Given: the Young's modulus, minimum optical phonon frequency, formation energy and elastic constant C33 of 21 crystals of space group P-3m1, as calculated with MACE-MPA-0 in MACE.

| crystal | Young's modulus (GPa) | min. optical phonon at Γ (cm⁻¹) | formation energy (eV/atom) | C33 (GPa) |
|---|---|---|---|---|
| VMo3N4 | 489 | 113.01 | -0.57 | 800 |
| HfMo2N3 | 369 | 61.71 | -0.64 | 595 |
| NbVN2 | 372 | 118.25 | -0.91 | 565 |
| Hf3CN2 | 409 | 63.73 | -1.59 | 455 |
| YGa2N3 | 109 | -147.98 | -0.49 | 368 |
| TiNb2N3 | 301 | 88.68 | -1.24 | 338 |
| Sc3GaCu4O8 | 121 | 30.14 | -2.24 | 336 |
| Ti3Ta3Al2C4 | 316 | 60.43 | -0.72 | 319 |
| Ni5Pd | 194 | 31.84 | 0.07 | 318 |
| ScInCu2O4 | 99 | 36.11 | -1.89 | 316 |
| Hf2GeO6 | 251 | -89.48 | -2.83 | 281 |
| CeLu2H9 | 154 | 60.86 | -0.61 | 262 |
| LuScTi2O6 | 157 | 69.54 | -3.35 | 238 |
| CoAg | 119 | 43.78 | 0.28 | 218 |
| LaLuSc2O6 | 161 | 66.92 | -3.66 | 203 |
| SrAu2SnO4 | 49 | 33.74 | -1.22 | 176 |
| LaSi2Ge2 | 42 | 67.24 | -0.23 | 87 |
| Sn3Se2S | 52 | 24.01 | -0.42 | 65 |
| HgPt2S3 | 27 | 50.24 | -0.35 | 55 |
| SrCd2Bi2 | 20 | 32.57 | -0.39 | 51 |
| K3IBr2 | 16 | 41.48 | -1.80 | 19 |

VMo3N4 has the highest elastic constant C33 in the table, 800 GPa. K3IBr2 has the lowest elastic constant C33, 19 GPa. Where the Young's modulus is higher, the elastic constant C33 tends to be higher as well.

Hf2GeO6 breaks this tendency: its Young's modulus is higher than that of YGa2N3 (251 GPa against 109 GPa), yet its elastic constant C33 is lower (281 GPa against 368 GPa). Another exception follows from LaLuSc2O6 and ScInCu2O4. Although LaLuSc2O6 has a higher Young's modulus (161 GPa, against 99 GPa for ScInCu2O4), its elastic constant C33 is lower: 203 GPa against 316 GPa. Averaged over the 6 crystals that contain nitrogen, the elastic constant C33 is 520 GPa, against 196 GPa for the others.

A negative sign on a phonon frequency in the table marks it as imaginary. Such a frequency tells us the structure is unstable in this form.